### Selected molybdenum-doped crystals and their calculated substitution energy, change in volume per atom and distance to the site's neighbours

The table below lists the substitution energy, change in volume per atom and distance to the site's neighbours of 10 molybdenum-doped crystals. All values were calculated with SevenNet-0 in SevenNet.

```
crystal,crystal structure,defect,substitution energy (eV),change in volume (%),mean distance to neighbours (Å)
HfTa2C3,I4/mmm,"Mo-doped, cell of 30 atoms",2.32,-1.0,2.240
Hf2Al4C5,R-3m,"Mo-doped, cell of 33 atoms",2.46,-0.9,2.322
Nb3CN2,P-6m2,"Mo-doped, cell of 24 atoms",0.88,-0.7,2.252
GaP,zinc blende,"Mo-doped, cell of 32 atoms",1.41,-0.3,2.313
Ti2N,I4_1/amd,"Mo-doped, cell of 30 atoms",1.12,-0.3,2.144
W2B,I4/mcm,"Mo-doped, cell of 24 atoms",-0.15,-0.1,2.783
WSi2,I4/mmm,"Mo-doped, cell of 27 atoms",-0.52,-0.1,2.635
Ir3W,P6_3/mmc,"Mo-doped, cell of 24 atoms",-0.01,0.0,2.759
TiN,rock salt,"Mo-doped, cell of 32 atoms",3.30,0.3,2.139
ZnS,wurtzite,"Mo-doped, cell of 36 atoms",2.30,0.9,2.389
```

The substitution energy and the distance to the site's neighbours vary largely in opposite directions: a higher substitution energy usually coincides with a smaller distance to the site's neighbours. A counterexample is provided by Mo-doped Hf2Al4C5 and Mo-doped Ti2N. With a substitution energy of 2.46 eV, Mo-doped Hf2Al4C5 exceeds the 1.12 eV of Mo-doped Ti2N in this respect, yet its distance to the site's neighbours is larger: 2.322 Å, as opposed to 2.144 Å for Mo-doped Ti2N. The values of the substitution energy span the interval between −0.52 eV, found for Mo-doped WSi2, and 3.30 eV, found for Mo-doped TiN.

The defects are neutral, and their energies correspond to the exchange of atoms with the elements in their pure form.